Shear modulus, volume per atom and formation energy computed for a set of crystals of space group C2/m

We ran MACE-MPA-0+D3(BJ) calculations in MACE 0.3.16 on 10 crystals of space group C2/m and collected their shear modulus, volume per atom and formation energy in the table below. The mean atomic mass is not a calculated result. It follows directly from the formula.

```
crystal	shear modulus (GPa)	mean atomic mass (u)	volume per atom (Å³)	formation energy (eV/atom)
Ga2Se5	11	76.33	25.2	-0.416
Bi2Sb2Te5S	18	133.15	31.6	-0.217
Ti2Sn3S10	27	51.50	20.6	-0.860
Mg2ZnCdSe2S2	41	56.06	19.0	-0.983
LiNbSO	57	36.98	12.8	-1.812
ZrZnO3	59	40.92	13.6	-2.690
Ce3SnO8	61	55.59	12.8	-3.149
MgTiO3	70	24.03	10.6	-3.117
Sr2ZrSnO6	76	48.12	13.8	-3.017
Mg2SiGeO6	94	24.53	8.7	-2.542
```

Of all the entries, Mg2SiGeO6 has the highest shear modulus, at 94 GPa, and Ga2Se5 has the lowest, at 11 GPa. Crystals with a higher shear modulus tend to have a smaller volume per atom, though this is a tendency and not a strict rule. Take Sr2ZrSnO6 (shear modulus 76 GPa, volume per atom 13.8 Å³) and LiNbSO (shear modulus 57 GPa, volume per atom 12.8 Å³). The first has the higher shear modulus, but its volume per atom is larger, which goes against the trend. The mean shear modulus is 70 GPa among the 6 crystals that contain oxygen and 24 GPa among the rest.